**Table of volume per atom and elastic constant C33 for crystals of space group R3m**

Listed here are 7 crystals of space group R3m together with their volume per atom and elastic constant C33, which were obtained from PBEsol calculations in VASP 6.6.1.

<table>
<tr><th>crystal</th><th>volume per atom (Å³)</th><th>C33 (GPa)</th></tr>
<tr><td>NaAgCl2</td><td>27.124</td><td>30.7</td></tr>
<tr><td>GaSbP6</td><td>18.717</td><td>49.3</td></tr>
<tr><td>MgPb3Te2Se2</td><td>28.880</td><td>73.0</td></tr>
<tr><td>Cd5TeS4</td><td>26.510</td><td>89.5</td></tr>
<tr><td>LuScNi2Sb2</td><td>19.028</td><td>196.1</td></tr>
<tr><td>AlB4Sb4N</td><td>16.687</td><td>246.7</td></tr>
<tr><td>ZrHf2CN</td><td>14.360</td><td>335.9</td></tr>
</table>

Crystals with a larger volume per atom tend to have a lower elastic constant C33. One deviation concerns Cd5TeS4 and GaSbP6, where the volume per atom is larger for Cd5TeS4 (26.510 Å³, compared with 18.717 Å³ for GaSbP6) but the elastic constant C33 of Cd5TeS4 (89.5 GPa) is higher than that of GaSbP6 (49.3 GPa).